Computed values of net spin moments per atom for crystals of space group Cmmm

Calculations with PBEsol in VASP were carried out for 15 crystals of space group Cmmm. The table gives the resulting net spin moments per atom. The mean atomic mass is derived from the formula alone and does not come from the calculations.

```
crystal    net moment per atom (μB)  mean atomic mass (u)
Cr2MoO9                        0.02                    29
V3RuO8                         0.04                    32
Fe4TeSO12                      0.47                    32
ZnCoF4                         0.50                    33
BaCo2O3                        0.43                    51
MnPbO4                         0.50                    54
Mn7Co                          1.17                    55
Hf3VO8                         0.08                    60
Fe2Ni9Pd                       0.95                    62
FeCuBr4                        0.71                    73
GdCo3Ni2                       1.96                    75
Fe2CoSn3                       0.43                    88
CoPb3S4                        0.34                   101
TaFe                           0.00                   118
FeW                            0.00                   120
```

Within this set, the mean atomic mass shows no evident dependence on the net spin moment per atom. Taking the 6 crystals that contain cobalt as a group gives a mean net spin moment per atom of 0.80 μB, compared with 0.31 μB for the rest of the table.